# Calculated formation energy, density of states near the Fermi level and volume per atom for crystals of space group P2/m

We run rev-vdW-DF2 calculations in VASP 6.6.1 on 11 crystals of space group P2/m and collect their formation energy, density of states near the Fermi level and volume per atom in the table below. The formula alone fixes the mean atomic mass, so that column needs no calculation.

| crystal | formation energy (eV/atom) | mean atomic mass (u) | DOS within 0.2 eV of the Fermi level (states/eV per atom) | volume per atom (Å³) |
|---|---|---|---|---|
| W3Mo | 0.00 | 161.87 | 0.50 | 15.9 |
| CoAgTe4 | −0.10 | 112.87 | 0.57 | 24.8 |
| TaPtTe4 | −0.21 | 147.74 | 0.62 | 27.2 |
| GeSnSe4 | −0.22 | 84.54 | 0.23 | 24.5 |
| HfWTe4 | −0.30 | 145.46 | 0.62 | 27.0 |
| PdReS4 | −0.31 | 70.14 | 0.59 | 17.7 |
| PdWSe2S2 | −0.32 | 85.39 | 0.58 | 20.2 |
| PdPtSe4 | −0.34 | 102.90 | 0.36 | 20.2 |
| HfSnTe4 | −0.43 | 134.60 | 0.46 | 31.8 |
| PtMoS4 | −0.46 | 69.88 | 0.56 | 18.6 |
| VSbS4 | −0.61 | 50.16 | 0.40 | 21.1 |

If we scan the formation energy column, W3Mo comes out on top and VSbS4 ends up at the bottom. The table shows a clear tendency. Crystals whose formation energy is higher mostly have a mean atomic mass that is higher too. Compare GeSnSe4 with HfSnTe4. With −0.22 eV/atom against −0.43 eV/atom, GeSnSe4 has the higher formation energy, yet its mean atomic mass of 84.54 u comes out lower than the 134.60 u we find for HfSnTe4. Averaging the formation energy over the 4 crystals that contain sulfur gives −0.42 eV/atom. Over the remaining crystals it gives −0.23 eV/atom.